## Crystals of space group Cm and their effective hole mass, band gap and effective electron mass

PBE+D3 calculations performed in GPAW 26.7.0 provide the effective hole mass, band gap and effective electron mass of the 7 crystals of space group Cm collected here. Prior to these calculations, all structures were relaxed with r2SCAN.

```
crystal       hole mass (mₑ)  band gap (eV)  electron mass (mₑ)
MgCd5S6                 0.36          1.417                0.15
Al8In2Sb5P5             0.32          0.530                0.38
ZnCd5S6                 0.31          1.196                0.13
Cd5HgS6                 0.24          0.802                0.10
Zn3CdTeSe2S             0.23          0.856                0.10
ZnCd3TeSe2S             0.19          0.595                0.07
Al5Ga3Sb2As6            0.15          0.732                0.08
```

Effective hole mass and effective electron mass are positively correlated in this set: crystals whose effective hole mass is larger mostly have a larger effective electron mass. This does not apply to every pair. MgCd5S6 has a larger effective hole mass than Al8In2Sb5P5 (0.36 mₑ and 0.32 mₑ) and nevertheless a smaller effective electron mass (0.15 mₑ and 0.38 mₑ). Among these crystals, Al8In2Sb5P5 has the largest effective electron mass (0.38 mₑ) and ZnCd3TeSe2S the smallest effective electron mass (0.07 mₑ).